I run MACE-MPA-0 calculations in MACE for 19 crystals of space group P-6, and the table shows the resulting elastic constant C12, elastic constant C13, maximum zone-centre phonon frequency without LO shift and elastic constant C11.

| crystal | C12 (GPa) | C13 (GPa) | max. phonon at Γ, no LO shift (cm⁻¹) | C11 (GPa) |
|---|---|---|---|---|
| TaIr6SiGe | 324.35 | 225.2 | 259.94 | 357.37 |
| TaMoN2 | 281.75 | 182.7 | 543.89 | 348.33 |
| TaCrWN3 | 275.41 | 224.6 | 584.56 | 228.87 |
| Ta2VN3 | 247.91 | 149.9 | 479.15 | 329.50 |
| TiTaN2 | 225.15 | 164.0 | 562.82 | 416.74 |
| Hf2Ti3CrN6 | 200.53 | 93.4 | 600.27 | 332.99 |
| Co3W3SiGe2 | 166.93 | 195.4 | 395.61 | 339.10 |
| Hf3Si3N8 | 155.96 | 91.5 | 787.66 | 166.26 |
| Zr2Ru2AsP | 145.00 | 174.9 | 317.52 | 342.05 |
| Pd4SiGe | 133.45 | 143.0 | 384.40 | 229.46 |
| Ti3Ir3Si2Ge | 132.01 | 169.3 | 419.60 | 323.68 |
| ScRh6AsP3 | 122.91 | 144.8 | 396.12 | 282.72 |
| Ti3Co3Si2Ge | 121.80 | 166.0 | 409.51 | 264.86 |
| Mn3Pt3SbP2 | 118.27 | 73.5 | 330.66 | 163.78 |
| Pd6SiGeSn | 115.74 | 122.4 | 290.96 | 190.27 |
| Ti3Si3N8 | 105.64 | 76.2 | 733.09 | 164.75 |
| Ti3Pt3Si2Ge | 104.33 | 142.2 | 377.13 | 239.82 |
| Zr3Si3N8 | 100.99 | 72.1 | 766.68 | 107.13 |
| Ca3Li3SbAsP | 19.57 | 27.2 | 335.49 | 76.72 |

- The elastic constant C11 is highest for TiTaN2, at 416.74 GPa, and lowest for Ca3Li3SbAsP, at 76.72 GPa.
- As a rule, though not a strict one, a crystal with a higher elastic constant C13 also has a higher elastic constant C11.
- Compare TaCrWN3 with Hf2Ti3CrN6. The elastic constant C13 is 224.6 GPa for TaCrWN3 and 93.4 GPa for Hf2Ti3CrN6. The elastic constant C11 is 228.87 GPa and 332.99 GPa. So TaCrWN3 has the higher elastic constant C13 and yet the lower elastic constant C11.
- Another exception comes from Co3W3SiGe2 and TiTaN2. The elastic constant C13 of Co3W3SiGe2 is higher, at 195.4 GPa compared with 164.0 GPa for TiTaN2, but Co3W3SiGe2 still shows an elastic constant C11 of 339.10 GPa, which is lower than the 416.74 GPa of TiTaN2.
- With one element going down a group (Ti3Si3N8 164.75 GPa, Zr3Si3N8 107.13 GPa, Hf3Si3N8 166.26 GPa), the elastic constant C11 changes direction along the way.
- Of the crystals in the table, 5 contain tantalum. Their mean elastic constant C11 is 336.16 GPa, against 230.26 GPa for the others.